For 8 crystals of three elements, the density of states near the Fermi level and maximum atomic spin moment were calculated with r2SCAN+rVV10 using the unnamed code. The results are tabulated below. All structures were taken from prior relaxations with PBEsol.

| crystal | DOS within 0.2 eV of the Fermi level (states/eV per atom) | max. spin moment of an atom (μB) |
|---|---|---|
| AlCoCu2 (R-3m) | 0.475 | 2.0 |
| BiFeO3 (cubic perovskite) | 0.390 | 3.1 |
| CrReSe6 (P4/m) | 0.563 | 1.9 |
| Ti2CrN3 (Immm) | 0.342 | 2.1 |
| BiFeO3 (R3c) | 0.303 | 3.7 |
| BiFeO3 (R3m) | 0.354 | 3.5 |
| BaCo2As2 (I4/mmm) | 0.752 | 0.4 |
| LaMnSi2 (Cmcm) | 0.291 | 2.1 |

In general, the maximum atomic spin moment was smaller where the density of states near the Fermi level was higher. BiFeO3 (R3m) (density of states near the Fermi level 0.354 states/eV per atom, maximum atomic spin moment 3.5 μB) and LaMnSi2 (density of states near the Fermi level 0.291 states/eV per atom, maximum atomic spin moment 2.1 μB) did not fit: the crystal with the higher density of states near the Fermi level had the larger maximum atomic spin moment. Of all entries, BaCo2As2 gave the highest density of states near the Fermi level (0.752 states/eV per atom) and LaMnSi2 the lowest (0.291 states/eV per atom). Averaged over the 3 crystals that contain oxygen, the density of states near the Fermi level was 0.349 states/eV per atom, against 0.485 states/eV per atom for the rest.